### Computed maximum zone-centre phonon frequency without LO shift, volume per atom and density for crystals that contain scandium

Below are 8 crystals that contain scandium. The maximum zone-centre phonon frequency without LO shift, volume per atom and density in the table come from PET-MAD-S 1.6 calculations run in UPET.

```
crystal,structure,"max. phonon at Γ, no LO shift (cm⁻¹)",volume per atom (Å³),density (g/cm³)
Sc4AlBN6,P3m1,1209,12.5,3.35
ScAl5N6,P3m1,844,11.0,3.31
Sc3B5As8,Pm,834,17.6,4.65
ScGa5N6,P3m1,738,11.9,5.57
Y3ScGa2N6,Pmmm,643,12.8,5.80
ScIn5N6,P3m1,623,15.4,6.33
Sc3AgN,Pm-3m,469,16.9,5.04
ScPt3,Cu3Au type,212,15.8,16.58
```

ScPt3 sits at the low end with a maximum zone-centre phonon frequency without LO shift of 212 cm⁻¹, and Sc4AlBN6 at the high end with 1209 cm⁻¹. The density and the maximum zone-centre phonon frequency without LO shift tend to move in opposite directions in this table. Y3ScGa2N6 has a higher density than Sc3AgN (5.80 g/cm³ vs. 5.04 g/cm³), yet the maximum zone-centre phonon frequency without LO shift of Y3ScGa2N6 is higher: 643 cm⁻¹ vs. 469 cm⁻¹. The series ScAl5N6 844 cm⁻¹, ScGa5N6 738 cm⁻¹, ScIn5N6 623 cm⁻¹ changes one element down a group, and the maximum zone-centre phonon frequency without LO shift decreases at every step.